# A look at minimum optical phonon frequency and maximum zone-centre phonon frequency without LO shift across crystals of space group Imm2 that contain carbon

Here are 6 crystals of space group Imm2 that contain carbon, and for each one we've got the minimum optical phonon frequency and maximum zone-centre phonon frequency without LO shift, computed with GFN1-xTB using tblite 0.8.0.

<table>
<tr><th>crystal</th><th>min. optical phonon at Γ (cm⁻¹)</th><th>max. phonon at Γ, no LO shift (cm⁻¹)</th></tr>
<tr><td>SiC</td><td>294.14</td><td>829.5</td></tr>
<tr><td>Si4SnC5</td><td>130.03</td><td>871.1</td></tr>
<tr><td>Si4GeSnC4</td><td>94.47</td><td>765.7</td></tr>
<tr><td>Si8GeC</td><td>81.79</td><td>492.4</td></tr>
<tr><td>Si3Ge4Sn2C</td><td>−49.84</td><td>460.9</td></tr>
<tr><td>Si4Ge3C3</td><td>−811.33</td><td>628.3</td></tr>
</table>

Of all the crystals listed, SiC comes out with the highest minimum optical phonon frequency, 294.14 cm⁻¹, while Si4Ge3C3 has the lowest, −811.33 cm⁻¹. There's a general trend here: the higher the minimum optical phonon frequency, the higher the maximum zone-centre phonon frequency without LO shift, more or less. It doesn't hold for SiC compared with Si4SnC5. Its minimum optical phonon frequency is higher (294.14 cm⁻¹ against 130.03 cm⁻¹), yet its maximum zone-centre phonon frequency without LO shift, at 829.5 cm⁻¹, is lower than that of Si4SnC5, at 871.1 cm⁻¹.

So the negative numbers in the table aren't real negative frequencies. They mark imaginary ones, which means this form of the structure isn't stable.